I calculated the minimum optical phonon frequency, volume per atom and maximum zone-centre phonon frequency without LO shift of 16 crystals of space group Pm with MACE-MPA-0, using MACE 0.3.16, and collected the results in the following table.

```
crystal,min. optical phonon at Γ (cm⁻¹),volume per atom (Å³),"max. phonon at Γ, no LO shift (cm⁻¹)"
NiPd3Ge4,78,15.80,224
Al3Ga2InN6,96,11.77,746
Hf3Nb2Cr3N8,70,10.36,527
Pd2PtIrSi4,65,14.87,364
Co2Pt2SiGe3,65,14.65,393
TaPt7Si8,35,15.38,376
Pt7IrSi8,30,15.10,384
CoPt5Si2Ge,45,14.54,359
TaNb3P4,61,16.94,354
Ni3MoSi2Ge2,106,13.65,356
Nb2W2Si7Ge,125,14.17,377
TaNbSe5,-35,28.25,208
Ni6Pd2Si7Ge,91,12.96,370
Mg4ZnCdAs4,45,21.82,256
Sc2Zn2AlGaO8,97,11.42,655
Ti2SnPb3O9,40,14.72,814
```

- At the top end, the volume per atom of TaNbSe5 was 28.25 Å³. At the bottom end was Hf3Nb2Cr3N8, with a volume per atom of 10.36 Å³.
- I found that a higher minimum optical phonon frequency usually went together with a smaller volume per atom.
- NiPd3Ge4 and CoPt5Si2Ge went against this. With 78 cm⁻¹, NiPd3Ge4 had a higher minimum optical phonon frequency than CoPt5Si2Ge, which had 45 cm⁻¹. Even so, the volume per atom of NiPd3Ge4, 15.80 Å³, was larger than that of CoPt5Si2Ge, 14.54 Å³.
- Nb2W2Si7Ge and Hf3Nb2Cr3N8 likewise went against the tendency. In our results Nb2W2Si7Ge showed the higher minimum optical phonon frequency (125 cm⁻¹ versus 70 cm⁻¹) together with a larger volume per atom (14.17 Å³ versus 10.36 Å³).

Some frequencies in the phonon table were listed as negative. These were imaginary frequencies, and they showed that the structure was not stable in the form we calculated.